This table reports the Young's modulus, band gap and mean nearest-neighbour distance of 8 crystals that contain selenium, calculated with PBEsol using VASP. No calculation is involved in the mean atomic mass, which follows from the composition given by the formula.

```
crystal,structure,Young's modulus (GPa),band gap (eV),mean nearest-neighbour distance (Å),mean atomic mass (u)
BeSe,NiAs type,83.7,0.4,2.4379,43.99
CuBSeS,P-4,149.2,1.5,2.0674,46.35
KNaSe,half-Heusler,20.9,2.0,3.1384,47.02
FeSe2,Pnnm,247.7,0.3,2.3300,71.26
ZnSe,NiAs type,33.5,0.0,2.6465,72.18
Na3LuCdSe4,P-43m,26.0,1.0,2.7205,74.69
Ge3PbSe4,Pm-3m,102.3,0.0,2.8600,92.62
HgCdSe2,Pmn2_1,40.0,0.0,2.6446,117.74
```

With 247.7 GPa, FeSe2 shows the highest Young's modulus in the table, while the lowest Young's modulus, 20.9 GPa, belongs to KNaSe. In most cases, a larger mean nearest-neighbour distance goes together with a lower Young's modulus. Compared with ZnSe, Ge3PbSe4 has a larger mean nearest-neighbour distance (2.8600 Å vs. 2.6465 Å) and still a higher Young's modulus (102.3 GPa vs. 33.5 GPa), contrary to the trend. Compared with measurement, band gaps from PBEsol are usually too small.